Films that contain germanium compared by ionisation energy and electron affinity

Below are 10 films that contain germanium. The ionisation energy and electron affinity shown for them are PBE results from GPAW 26.7.0.

| crystal | crystal structure | film | ionisation energy (eV) | electron affinity (eV) |
|---|---|---|---|---|
| Si2Ge(001) | C2/m | 3.8 Å, H-capped | 4.984 | 3.05 |
| CsGeBr3(11-20) | R3m | 8.0 Å | 5.799 | 3.22 |
| Ge5Sn(11-20) | P3m1 | 4.2 Å, H-capped | 4.968 | 3.36 |
| Si3Ge2Sn(11-20) | P3m1 | 8.1 Å, H-capped | 4.599 | 3.43 |
| MgGeN2(100) | Pna2_1 | 11.1 Å | 4.820 | 3.54 |
| SiGe3(10-10) | P6_3mc | 10.4 Å, H-capped | 4.453 | 3.67 |
| GeSnTeSe(11-20) | R3m | 6.3 Å | 4.713 | 4.18 |
| GeSnH(0001) | – | 7 Å, H-capped, H at the surface | 4.675 | 4.62 |
| Sr3Cd3Ge3Te8Se4(100) | – | 13 Å, Se at the surface | 5.403 | 4.66 |
| GeSnO4(001) | P2_1/c | 7.7 Å | 7.213 | 6.05 |

The ionisation energy and the electron affinity do not track each other here. Knowing one tells you little about the other. GeSnO4(001) has the largest electron affinity here, 6.05 eV. Si2Ge(001) has the smallest, 3.05 eV.